The elastic constant C11 and minimum direct gap of crystals of space group F-43m that contain oxygen

The following table presents calculated values of the elastic constant C11 and minimum direct gap for 8 crystals of space group F-43m that contain oxygen. The calculations were performed in Quantum ESPRESSO 7.5 with PBEsol.

<table>
<tr><th>crystal</th><th>C11 (GPa)</th><th>minimum direct gap (eV)</th></tr>
<tr><td>CaSO4</td><td>51</td><td>5.2</td></tr>
<tr><td>BaSeO4</td><td>58</td><td>3.5</td></tr>
<tr><td>BaSO4</td><td>74</td><td>4.6</td></tr>
<tr><td>ZnSO4</td><td>84</td><td>4.5</td></tr>
<tr><td>ZrSiO4</td><td>125</td><td>5.0</td></tr>
<tr><td>Sc4ZnCdO8</td><td>220</td><td>3.0</td></tr>
<tr><td>Mg4SiSnO8</td><td>243</td><td>3.2</td></tr>
<tr><td>BaTaSbO6</td><td>406</td><td>2.6</td></tr>
</table>

The minimum direct gap ranges from 2.6 eV for BaTaSbO6 to 5.2 eV for CaSO4. In most cases, a higher elastic constant C11 is accompanied by a smaller minimum direct gap. ZrSiO4 departs from this tendency: its elastic constant C11 is higher than that of BaSeO4 (125 GPa against 58 GPa), yet its minimum direct gap is larger (5.0 eV against 3.5 eV). The mean minimum direct gap is 4.8 eV for the 3 crystals that contain sulfur and 3.5 eV for those that do not.